## Crystals of space group P-3m1 and their density, density of states near the Fermi level and lattice parameter a

The table below lists density, density of states near the Fermi level and lattice parameter a for 6 crystals of space group P-3m1. All values were calculated with r2SCAN+SOC in the unnamed code.

```json
[
  {"crystal": "Sc2ZrN3", "density (g/cm³)": 5.327, "DOS within 0.2 eV of the Fermi level (states/eV per atom)": 0.2, "a (Å)": 3.1999},
  {"crystal": "Sc2HfN3", "density (g/cm³)": 7.519, "DOS within 0.2 eV of the Fermi level (states/eV per atom)": 0.2, "a (Å)": 3.1842},
  {"crystal": "Sc2TiN3", "density (g/cm³)": 4.681, "DOS within 0.2 eV of the Fermi level (states/eV per atom)": 0.2, "a (Å)": 3.1032},
  {"crystal": "RuMo", "density (g/cm³)": 11.128, "DOS within 0.2 eV of the Fermi level (states/eV per atom)": 1.0, "a (Å)": 2.7310},
  {"crystal": "PdRu", "density (g/cm³)": 12.122, "DOS within 0.2 eV of the Fermi level (states/eV per atom)": 1.3, "a (Å)": 2.7248},
  {"crystal": "IrRu", "density (g/cm³)": 17.534, "DOS within 0.2 eV of the Fermi level (states/eV per atom)": 0.9, "a (Å)": 2.7187}
]
```

Crystals with a larger lattice parameter a mostly have a lower density. It is a tendency, not a strict rule. Sc2ZrN3 and Sc2TiN3 go against this. Sc2ZrN3 has the larger lattice parameter a, 3.1999 Å against 3.1032 Å. Yet its density is higher, 5.327 g/cm³ against 4.681 g/cm³. Averaged over the 3 crystals that contain ruthenium, the lattice parameter a is 2.7248 Å. For the rest it is 3.1624 Å. Moving one element down its group, we get Sc2TiN3 3.1032 Å, Sc2ZrN3 3.1999 Å, Sc2HfN3 3.1842 Å. The lattice parameter a neither rises nor falls throughout.